## Calculated minimum direct gaps for crystals that contain germanium

This entry collects minimum direct gaps of 18 crystals that contain germanium. We calculated everything with r2SCAN, using GPAW. The crystal structures were relaxed beforehand with PBEsol. For the mean atomic mass, the formula is all we need, so it isn't a result of the calculations.

\begin{tabular}{lrrr}
\hline
crystal & structure & minimum direct gap (eV) & mean atomic mass (u) \\
\hline
Si14GeSn & P-42m & 0.495 & 36.53 \\
HfGeO4 & Cmmm & 2.215 & 52.52 \\
GeO2 & Pbcn & 2.495 & 34.88 \\
KLi3GeO4 & P-1 & 4.335 & 21.84 \\
Si5GeN8 & F-43m & 4.147 & 23.22 \\
Sc2GeS4 & I-4m2 & 1.311 & 41.54 \\
KGaGeO4 & P6\_3 & 3.991 & 35.06 \\
GeSnO3 & cubic perovskite & 2.735 & 47.87 \\
Si5Ge3 & P-4m2 & 0.825 & 44.79 \\
Si6GeSn & P-42m & 0.310 & 44.98 \\
GeSiC2 & P3m1 & 3.544 & 31.18 \\
Cu2GeS3 & Cc & 0.350 & 49.32 \\
GeSnO4 & P-4m2 & 1.473 & 42.56 \\
Ge3N4 & P6\_3/m & 2.675 & 39.13 \\
Ge2SiN4 & I-42d & 3.247 & 32.77 \\
GeSiC2 & P6\_3mc & 4.084 & 31.18 \\
SiGe3 & P6\_3mc & 0.526 & 61.49 \\
SiGe & Pm & 0.731 & 50.36 \\
\hline
\end{tabular}

KLi3GeO4 comes out with the largest minimum direct gap, 4.335 eV. The smallest minimum direct gap belongs to Si6GeSn, at 0.310 eV. In most cases the crystal with the larger minimum direct gap has the lower mean atomic mass.

Not every pair follows it. For HfGeO4 the minimum direct gap is 2.215 eV and for Si14GeSn it is 0.495 eV, but the mean atomic mass of HfGeO4 (52.52 u) is higher than that of Si14GeSn (36.53 u). Mean minimum direct gap: 3.356 eV for the 3 crystals that contain nitrogen, 1.961 eV for all others.